We take 7 crystals that contain oxygen and compare their minimum direct gaps, calculated with r2SCAN+D3(BJ) using VASP 6.6.1. We used structures already relaxed with r2SCAN and did not relax them again. No calculation is needed for the mean atomic mass, since the formula fixes it.

| crystal | minimum direct gap (eV) | mean atomic mass (u) |
|---|---|---|
| RbHgCO3F (P-6m2) | 0.7 | 52.2 |
| MgSnO2 (P2_1/m) | 2.7 | 43.8 |
| SrSnO3 (cubic perovskite) | 3.0 | 50.9 |
| Al2SiO5 (Pnma) | 6.1 | 20.3 |
| Li2SiO3 (Cmc2_1) | 6.4 | 15.0 |
| Al2SiO5 (Cmcm) | 6.6 | 20.3 |
| CaSO4 (Cmcm) | 7.4 | 22.7 |

- Minimum direct gap and mean atomic mass roughly move against each other: where the minimum direct gap is larger, the mean atomic mass is mostly lower.
- Take CaSO4 and Li2SiO3: the minimum direct gap is larger for CaSO4 (7.4 eV against 6.4 eV), but the mean atomic mass is higher (22.7 u against 15.0 u).
- Averaged over the 3 crystals that contain silicon, the minimum direct gap is 6.4 eV, against 3.5 eV for the rest.